### Formation energy, band gap and mean nearest-neighbour distance across crystals that contain sulfur

This table covers 7 crystals that contain sulfur. It shows formation energy, band gap and mean nearest-neighbour distance. These were computed with revPBE+D3(BJ), using Quantum ESPRESSO.

```
crystal  structure  formation energy (eV/atom)  band gap (eV)  mean nearest-neighbour distance (Å)
Mg2SeS        P3m1                     −1.3712            3.2                                 2.45
Ca4SO3       Pm-3m                     −2.6840            2.9                                 2.53
Ca4S3O       Pm-3m                     −2.4205            2.2                                 2.73
MgHgS2         R3m                     −0.8720            0.9                                 2.46
Cd2SeS        P3m1                     −0.5859            0.9                                 2.56
BeHgS2         R3m                     −0.5470            0.9                                 2.17
Hg2SeS        P3m1                     −0.1424            0.0                                 2.58
```

The band gap ranges from 0.0 eV for Hg2SeS to 3.2 eV for Mg2SeS. Sort the crystals by formation energy. The band gap then mostly falls along the list. So a higher formation energy tends to go with a smaller band gap. Mg2SeS and Ca4SO3 are one exception. The formation energy of Mg2SeS is higher (−1.3712 eV/atom against −2.6840 eV/atom). But its band gap is larger (3.2 eV against 2.9 eV). Keep in mind that revPBE+D3(BJ) usually gives band gaps smaller than the measured values.